Calculated Grüneisen parameter, c-axis thermal expansion coefficient at 300 K, refractive index and elastic constant C11 for 11 crystals of space group R-3m. Method PBEsol, program VASP.

| crystal | Grüneisen parameter at 300 K | c-axis thermal expansion coefficient at 300 K (×10⁻⁶/K) | long-wavelength refractive index | C11 (GPa) |
|---|---|---|---|---|
| CsYTe2 | 1.33 | 20.29 | 2.63 | 51.10 |
| BaHgO2 | 0.61 | 4.74 | 1.93 | 62.97 |
| CsBiS2 | 1.68 | 14.62 | 2.82 | 71.34 |
| NaBiS2 | 1.58 | 25.99 | 2.94 | 92.38 |
| Mg2PI | 1.83 | 30.26 | 2.75 | 108.60 |
| LiRhO2 | 1.72 | 26.44 | 2.73 | 260.73 |
| NaScO2 | 1.49 | 19.20 | 1.97 | 276.12 |
| Al4C3 | 1.19 | 6.71 | 2.85 | 330.08 |
| ScGaN2 | 2.05 | 10.64 | 3.00 | 426.81 |
| NaTaN2 | 2.44 | 19.45 | 3.00 | 429.30 |
| B | 0.88 | 2.94 | 3.09 | 471.41 |

Where the elastic constant C11 is higher, the refractive index is mostly higher too. NaScO2 and CsBiS2 go against the trend. Elastic constant C11: 276.12 GPa and 71.34 GPa. Refractive index: 1.97 and 2.82, so the refractive index of NaScO2 is lower.